Table of outward shift of the neighbours, defect formation energy, maximum shift of a host atom and density of states near the Fermi level for a set of point defects in crystals that contain nitrogen

This report covers 17 point defects in crystals that contain nitrogen. Their outward shift of the neighbours, defect formation energy, maximum shift of a host atom and density of states near the Fermi level were obtained from PBEsol calculations carried out in VASP 6.6.1 and are given in the following table.

```
crystal      crystal structure                                                                      defect  mean outward shift of neighbours (Å)  defect formation energy (eV)  max. shift of a host atom (Å)  DOS within 0.4 eV of the Fermi level (states/eV per atom)
TaW2MoN4                  P3m1                          N vacancy (next to 3 Mo and 1 W), cell of 31 atoms                                 -0.10                         1.414                            0.1                                                       0.64
Hf5CN4                    I4/m                          Hf vacancy (next to 2 C and 4 N), cell of 29 atoms                                  0.09                         3.816                            0.1                                                       0.23
Ti8CN3                   P-4m2                                  Ti vacancy (site 3 of 4), cell of 23 atoms                                  0.03                         4.871                            0.1                                                       0.68
Hf2TiC2N                  I4mm                                                 N vacancy, cell of 29 atoms                                  0.08                         3.622                            0.1                                                       0.23
ZrNbN2                   P-6m2                                         Zr-on-Nb antisite, cell of 36 atoms                                  0.04                        -1.082                            0.0                                                       0.37
Ta6C2N                    P312                                   C vacancy (site 2 of 2), cell of 26 atoms                                  0.01                         2.481                            0.0                                                       0.37
ZrHfTiN3                  P3m1                                                Hf vacancy, cell of 23 atoms                                  0.09                         3.398                            0.1                                                       0.31
Zr3HfCN3                   R3m                                   N vacancy (site 1 of 3), cell of 31 atoms                                  0.05                         3.236                            0.1                                                       0.27
HfTi2CN2                  I4mm                                         Ti-on-Hf antisite, cell of 30 atoms                                 -0.03                         0.169                            0.0                                                       0.32
VAlHN2                   P-6m2  V-on-Al antisite, +2% biaxial strain in the (0001) plane, cell of 35 atoms                                 -0.04                        -0.183                            0.3                                                       0.32
Al4Ga2As3N3               P3m1                                  N vacancy (next to 4 Al), cell of 35 atoms                                  0.01                         3.136                            0.7                                                       0.20
Zr4HfN5                   I4/m                                                Zr vacancy, cell of 29 atoms                                  0.08                         3.014                            0.1                                                       0.26
Zr2HfCN2                  P3m1                   Hf-on-Zr antisite (next to 3 C and 3 N), cell of 24 atoms                                 -0.02                        -0.123                            0.0                                                       0.29
Al3Ga3PN5                 P3m1                                  Ga vacancy (site 1 of 3), cell of 35 atoms                                  0.33                         4.075                            0.4                                                       0.22
Nb3MoN4                  P-6m2                           Mo-on-Nb antisite (site 2 of 2), cell of 32 atoms                                 -0.02                         1.891                            0.0                                                       0.38
Ta4CN                    P-3m1                                           N-on-C antisite, cell of 24 atoms                                  0.00                        -0.918                            0.0                                                       0.37
AlGa2AsN2                 P3m1                           Al-on-Ga antisite (4-fold site), cell of 24 atoms                                 -0.02                        -0.709                            0.0                                                       0.17
```

The defect formation energy ranges from -1.082 eV for the Zr-on-Nb antisite in ZrNbN2 to 4.871 eV for the Ti vacancy in Ti8CN3. The table shows a tendency for outward shift of the neighbours and defect formation energy to increase together, though not without exceptions. The Zr-on-Nb antisite in ZrNbN2 and the N vacancy in TaW2MoN4 form an exception: the larger outward shift of the neighbours belongs to the Zr-on-Nb antisite in ZrNbN2 (0.04 Å, compared with -0.10 Å), whereas its defect formation energy (-1.082 eV) is lower than that of the N vacancy in TaW2MoN4 (1.414 eV).